The formation energies given here for 11 crystals that contain aluminium were obtained by calculation, using LDA as implemented in Quantum ESPRESSO. Unlike the other columns, the mean atomic mass was not calculated but taken from the formula of each crystal.

| crystal | formation energy (eV/atom) | mean atomic mass (u) |
|---|---|---|
| Ti3NbAl2C2 (P-3m1) | -0.747 | 39 |
| Y2MnAlO6 (P4/mmm) | -3.188 | 36 |
| AlGaSb4P3N3 (P3m1) | 0.133 | 60 |
| Al2In2As3N (R3m) | -0.202 | 65 |
| AlSiGeO6 (P2) | -2.391 | 25 |
| Sc2AlInN4 (Pmm2) | -1.451 | 36 |
| Al4GaSb5 (Imm2) | -0.144 | 79 |
| Al3Ga5Sb5N3 (P3m1) | 0.006 | 68 |
| Al3PN2 (Imm2) | -1.191 | 23 |
| AlCo2Si2 (P-3m1) | -0.646 | 40 |
| Cs4VAlP4 (I222) | -0.566 | 73 |

The formation energy ranges from -3.188 eV/atom for Y2MnAlO6 to 0.133 eV/atom for AlGaSb4P3N3. As a general tendency, the formation energy is higher where the mean atomic mass is higher.

Compare Cs4VAlP4 with AlGaSb4P3N3. Although Cs4VAlP4 has the higher mean atomic mass (73 u, against 60 u for AlGaSb4P3N3), its formation energy of -0.566 eV/atom is lower than the 0.133 eV/atom of AlGaSb4P3N3. The mean formation energy is -0.002 eV/atom for the 3 crystals that contain gallium and -1.298 eV/atom for all the others.